## Drude plasma energy, density of states near the Fermi level and basal-plane product of resistivity and mean free path of crystals that contain nickel

This screening covered 6 crystals that contain nickel. Their Drude plasma energy, density of states near the Fermi level and basal-plane product of resistivity and mean free path were computed with PBEsol in VASP 6.6.1 and are collected in the table.

| crystal | structure | Drude plasma energy (eV) | DOS within 0.2 eV of the Fermi level (states/eV per atom) | basal-plane product of resistivity and mean free path (×10⁻¹⁶ Ω m²) |
|---|---|---|---|---|
| AlCoNiRu | I-4m2 | 4.444 | 1.20 | 7.2 |
| BaNi2As2 | I4/mmm | 4.571 | 0.76 | 8.9 |
| NiPt2Ru | P4/mmm | 6.913 | 1.54 | 4.5 |
| Mg2Ni3P | R-3m | 4.963 | 0.51 | 15.8 |
| CoNi2Cu | R3m | 6.038 | 1.03 | 5.5 |
| NiAuSnBi | P3m1 | 6.196 | 0.47 | 9.5 |

At the two ends of the density of states near the Fermi level range stand NiPt2Ru, at the top with 1.54 states/eV per atom, and NiAuSnBi, at the bottom with 0.47 states/eV per atom. Sorting the table by basal-plane product of resistivity and mean free path shows the density of states near the Fermi level mostly decreasing as the basal-plane product of resistivity and mean free path increases. The rule does not hold for every pair. Although AlCoNiRu has the larger basal-plane product of resistivity and mean free path (7.2 ×10⁻¹⁶ Ω m², compared with 5.5 ×10⁻¹⁶ Ω m² for CoNi2Cu), its density of states near the Fermi level of 1.20 states/eV per atom is higher than the 1.03 states/eV per atom of CoNi2Cu.